# Gap between filled and empty levels and maximum atomic spin moment for a set of point defects in crystals that contain hafnium

Below, 6 point defects in crystals that contain hafnium are listed together with their gap between filled and empty levels and maximum atomic spin moment. All values were obtained from calculations with LDA in VASP 6.6.1. Relaxation of the crystal structures had been carried out with PBE before these calculations.

| crystal | crystal structure | defect | gap between filled and empty levels (eV) | max. spin moment of an atom (μB) |
|---|---|---|---|---|
| Hf5SiN8 | F-43m | Hf vacancy (4-fold site), cell of 27 atoms | 0.00 | 0.173 |
| HfTiGe2O8 | I-4m2 | Ga-doped, cell of 24 atoms | 0.00 | 0.092 |
| ZrHfO4 | C2/m | 25% Sb | 0.02 | 0.234 |
| ZrHfGe2O8 | I-4 | Ge vacancy (site 1 of 2), cell of 23 atoms | 0.07 | 0.564 |
| HfO2 | P2_1/c | Cu-doped, cell of 24 atoms | 0.08 | 0.344 |
| ZrHf3O8 | P1 | P-doped, cell of 24 atoms | 0.25 | 0.299 |

Crystals with a larger maximum atomic spin moment tend to have a larger gap between filled and empty levels as well. One departure is seen for the Ge vacancy in ZrHfGe2O8, whose maximum atomic spin moment of 0.564 μB is larger than the 0.299 μB of P-doped ZrHf3O8, while its gap between filled and empty levels of 0.07 eV is smaller than the 0.25 eV of P-doped ZrHf3O8. For the 3 crystals that contain zirconium, the mean gap between filled and empty levels amounts to 0.11 eV. For all others it is 0.03 eV.